For 11 crystals that contain oxygen, we calculated formation energy and degree of spin polarisation near the Fermi level with PBEsol, using Quantum ESPRESSO 7.5. The results are given in the following table.

```
crystal    structure  formation energy (eV/atom)  degree of spin polarisation (%)
NbRuO4          Cmmm                     -1.8920                             20.1
TiV3O6            R3                     -2.5579                             31.1
Ca2TiVO6      P4/mmm                     -3.0104                             38.8
Sr2RuPbO6       I4/m                     -1.8001                             50.3
Li2TaOsO6         R3                     -2.0501                             52.7
NbVO4           Cmmm                     -2.5499                             82.2
TiNbO4         P-4m2                     -2.7668                             89.0
La2ScTiO6        R-3                     -3.4441                             96.3
LaTiO3          P3m1                     -2.9496                             97.3
BaSrMn2O6     P4/mmm                     -2.2948                            100.0
Sr2RuSnO6       I4/m                     -2.0325                            100.0
```

In this table, the formation energy and the degree of spin polarisation near the Fermi level show no clear relation to each other. The formation energy is almost equal for TiV3O6 (-2.5579 eV/atom) and NbVO4 (-2.5499 eV/atom), whereas the degree of spin polarisation near the Fermi level is 31.1 % for the former and 82.2 % for the latter.